Films with (11-20) faces: surface energy, ionisation energy, electron affinity and minimum direct gap

So what's in the table: 10 films with (11-20) faces, with surface energy, ionisation energy, electron affinity and minimum direct gap for each, worked out using LDA in CP2K.

\begin{tabular}{lrrrrrr}
\hline
crystal & crystal structure & film & surface energy (J/m²) & ionisation energy (eV) & electron affinity (eV) & minimum direct gap (eV) \\
\hline
Hg2AsI(11-20) & R3m & 8.9 Å & 0.2 & 5.3 & 4.1 & 1.2 \\
CdPbSeS(11-20) & R3m & 4.0 Å & 0.3 & 5.3 & 3.7 & 2.1 \\
Zn2TeSe(11-20) & P3m1 & 8.3 Å & 0.4 & 5.6 & 3.6 & 2.0 \\
GaInSb2(11-20) & P3m1 & 4.5 Å & 0.4 & 5.2 & 4.0 & 1.2 \\
SnPbTeSe(11-20) & R3m & 6.6 Å & 0.5 & 4.6 & 4.3 & 0.5 \\
Ga2SbP(11-20) & P3m1 & 6.1 Å & 0.6 & 5.2 & 4.9 & 0.8 \\
Ga2AsP(11-20) & R3m & 3.9 Å & 0.7 & 5.5 & 3.9 & 1.9 \\
LaCuO2(11-20) & R-3m & 3.9 Å & 0.8 & 4.5 & 2.0 & 2.6 \\
NaYAsBr(11-20) & R3m & 16.5 Å & 0.8 & 4.4 & 2.9 & 1.5 \\
LaYO3(11-20) & P3m1 & 7.6 Å & 1.4 & 4.4 & 1.5 & 3.1 \\
\hline
\end{tabular}

Ionisation energy and surface energy mostly pull in opposite directions in this table. Ga2AsP(11-20) and GaInSb2(11-20) don't follow the trend. The ionisation energy of Ga2AsP(11-20) is 5.5 eV, that of GaInSb2(11-20) 5.2 eV, yet Ga2AsP(11-20) has the higher surface energy: 0.7 J/m² against 0.4 J/m². Take the 3 crystals that contain selenium: mean surface energy 0.4 J/m². The others: mean surface energy 0.7 J/m². Of all the crystals listed, LaYO3(11-20) comes out with the highest surface energy, 1.4 J/m², while Hg2AsI(11-20) has the lowest, 0.2 J/m².